Listed below are density and basal-plane phonon-limited resistivity at 300 K for 7 crystals that contain hafnium. None of the values is measured, since all come from r2SCAN calculations in the unnamed plane-wave code.

| crystal | density (g/cm³) | basal-plane phonon-limited resistivity at 300 K (μΩ cm) |
|---|---|---|
| Hf2CN (P4/mmm) | 13.2 | 13.2 |
| Hf2RuC (P6_3/mmc) | 12.9 | 46.2 |
| ScHf5 (P-62m) | 11.5 | 36.9 |
| Hf2AlN (P6_3/mmc) | 10.6 | 16.8 |
| ZrHfN2 (R-3m) | 10.4 | 17.9 |
| HfNb5N6 (P-6m2) | 9.3 | 27.1 |
| Hf2Al3Pd (R-3m) | 8.9 | 32.8 |

Across the table, the density is highest for Hf2CN and lowest for Hf2Al3Pd. The two values are 13.2 g/cm³ and 8.9 g/cm³. No systematic trend links the density to the basal-plane phonon-limited resistivity at 300 K in this set.